Calculated maximum gap near the Fermi level and change in volume per atom of 8 point defects in crystals that contain titanium. Method HSE06, program unnamed.

\begin{tabular}{lrrrr}
\hline
crystal & crystal structure & defect & max. gap near the Fermi level (eV) & change in volume (\%) \\
\hline
Sr2TiO4 & I4/mmm & P-doped, cell of 35 atoms & 1.8 & 6.62 \\
SrTiO3 & I4/mcm & La-doped, cell of 40 atoms & 3.4 & 0.22 \\
TiS2 & I4\_1/amd & In-doped, cell of 24 atoms & 0.4 & 2.50 \\
BaTiO3 & R3m & 11.1\% Si & 4.1 & 1.52 \\
TiO2 & rutile & 12.5\% La & 4.0 & 18.90 \\
MgTiNi2Sb2 & I-42d & 12.5\% Te & 0.4 & 0.21 \\
TiZnO3 & R-3 & 12.5\% Cd & 4.8 & 1.82 \\
CaTiO3 & Pnma & P-doped, cell of 40 atoms & 1.4 & 5.53 \\
\hline
\end{tabular}

Maximum gap near the Fermi level shows no clear dependence on change in volume per atom among these crystals.